Change in volume per atom, density of states near the Fermi level and distance to the site's neighbours computed for point defects in crystals that contain aluminium

Below are change in volume per atom, density of states near the Fermi level and distance to the site's neighbours of 9 point defects in crystals that contain aluminium. All values were calculated in the unnamed code with PBEsol.

| crystal | crystal structure | defect | change in volume (%) | DOS within 0.4 eV of the Fermi level (states/eV per atom) | mean distance to neighbours (Å) |
|---|---|---|---|---|---|
| MnAl2Si | P6_3/mmc | Fe-doped, cell of 32 atoms | -0.8 | 0.52 | 2.557 |
| Nb4Al3 | P6/mmm | Mo-doped, cell of 28 atoms | -0.7 | 0.82 | 3.018 |
| Ti5Al2C3 | R-3m | 11.1% N | -0.6 | 0.35 | 2.100 |
| AlPt | P2_13 | Ir-doped, cell of 32 atoms | -0.2 | 0.29 | 2.579 |
| AlPt3 | I4/mcm | Si-doped, cell of 32 atoms | -0.1 | 0.48 | 2.732 |
| TiAl | P4/mmm | Ta-doped, cell of 32 atoms | 0.2 | 0.86 | 2.820 |
| AlCo2Si2 | P-3m1 | Cd-doped, cell of 45 atoms | 1.4 | 0.37 | 2.462 |
| AlRu | CsCl type | Ta-doped, cell of 32 atoms | 1.6 | 0.61 | 2.732 |
| Al4Ni3 | C2/m | 16.7% Pd | 2.8 | 0.26 | 2.689 |

Here the change in volume per atom says little about the density of states near the Fermi level. Of all entries, Al4Ni3 with 16.7% Pd has the largest change in volume per atom and Fe-doped MnAl2Si the smallest change in volume per atom, at 2.8 % and -0.8 %.